Band gap, effective electron mass and mean nearest-neighbour distance of sheets that contain oxygen, a worked exercise

Consider the following 13 sheets that contain oxygen. Their band gap, effective electron mass and mean nearest-neighbour distance were calculated using VASP 6.6.1 at the PBEsol level, and the results are given in the table.

\begin{tabular}{lrrr}
\hline
crystal & band gap (eV) & electron mass (mₑ) & mean nearest-neighbour distance (Å) \\
\hline
Al2GaIn3O6 & 0.90 & 1.5 & 1.957 \\
Mn2AsPO6 & 0.97 & 1.4 & 1.735 \\
Hf2SnS3O3 & 1.19 & 1.1 & 2.196 \\
CrMoO6 & 1.14 & 0.9 & 1.700 \\
W2Se3O & 1.34 & 0.8 & 2.288 \\
SbAsO4 & 3.51 & 0.6 & 1.762 \\
Na2O & 1.03 & 0.6 & 2.291 \\
Rb2O & 0.42 & 0.5 & 2.728 \\
Mg3CdO4 & 1.80 & 0.5 & 1.992 \\
InBCO & 0.74 & 0.5 & 1.881 \\
Hf2SnSO5 & 1.28 & 0.4 & 2.126 \\
Hf2SnS5O & 1.09 & 0.4 & 2.357 \\
ZrSnO4 & 2.64 & 0.4 & 2.099 \\
\hline
\end{tabular}

No crystal in the table exceeds the band gap of SbAsO4, which is 3.51 eV, and none falls below that of Rb2O, which is 0.42 eV. Setting the band gap against the effective electron mass, we find no consistent pattern in these crystals.